### Calculated values: ionisation energy and minimum direct gap of films that contain oxygen

Listed below are the ionisation energy and minimum direct gap of 16 films that contain oxygen. All values were calculated with r2SCAN in VASP.

| crystal | crystal structure | film | ionisation energy (eV) | minimum direct gap (eV) |
|---|---|---|---|---|
| Ag2O(111) | Pn-3m | 5.6 Å | 5.402 | 0.836 |
| AlAgO2(010) | Pna2_1 | 3.4 Å | 6.304 | 1.936 |
| GeSnO4(100) | I-4m2 | 7.8 Å | 7.022 | 2.498 |
| Sc2TaNbO8(001) | Immm | 3.4 Å | 6.649 | 2.722 |
| TiWO5(100) | Pmn2_1 | 7.6 Å | 7.343 | 2.784 |
| Ba2YTaO6(110) | Fm-3m | 11.9 Å | 5.393 | 2.849 |
| ScOF(010) | P2_1/c | 5.1 Å | 3.971 | 3.093 |
| Na2TeO3(100) | Pma2 | 21.2 Å | 4.202 | 3.616 |
| LiScO2(001) | P4_12_12 | 4.9 Å | 5.058 | 3.699 |
| Y2HfO5(001) | Cmcm | 10.8 Å | 4.712 | 3.799 |
| TiO2(010) | Pbca | 4.6 Å | 8.444 | 3.829 |
| Al3GaO6(11-20) | R-3 | 4.9 Å | 7.670 | 4.144 |
| ZrTiO4(010) | P2_1/m | 7.7 Å | 7.695 | 4.233 |
| La2O3(0001) | P-3m1 | 6.2 Å | 5.796 | 4.515 |
| BaWO4(110) | I4_1/amd | 5.7 Å | 7.329 | 5.131 |
| CsClO3(11-20) | R3m | 6.3 Å | 6.607 | 6.026 |

In this set, the ionisation energy does not follow the minimum direct gap in any clear way. A pair with similar minimum direct gap but clearly different ionisation energy is Y2HfO5(001) (3.799 eV, 4.712 eV) and TiO2(010) (3.829 eV, 8.444 eV).